**Calculated degree of spin polarisation near the Fermi level, maximum atomic spin moment and lattice parameter a of crystals of space group P2/m that contain platinum**

The table below lists the calculated degree of spin polarisation near the Fermi level, maximum atomic spin moment and lattice parameter a of 7 crystals of space group P2/m that contain platinum. All values were obtained with LDA in SIESTA 5.4.2.

| crystal | degree of spin polarisation (%) | max. spin moment of an atom (μB) | a (Å) |
|---|---|---|---|
| FeCo2Pt | 45 | 2.6 | 4.35 |
| Co4NiCu2Pt | 65 | 1.6 | 4.26 |
| Fe2NiPt | 29 | 2.6 | 4.35 |
| VPtS4 | 72 | 1.0 | 5.03 |
| FeNiPt2 | 59 | 2.9 | 4.48 |
| VPtTe4 | 53 | 1.7 | 5.77 |
| CoNi2Pt | 65 | 1.5 | 4.32 |

The lattice parameter a ranges from 4.26 Å for Co4NiCu2Pt up to 5.77 Å for VPtTe4. No clear connection between the lattice parameter a and the maximum atomic spin moment emerges from these values. The lattice parameter a of FeCo2Pt (4.35 Å) is close to that of CoNi2Pt (4.32 Å), whereas their maximum atomic spin moment is clearly different (2.6 μB and 1.5 μB). Averaged over the 4 crystals that contain nickel, the lattice parameter a is 4.35 Å, compared with 5.05 Å for the remaining ones.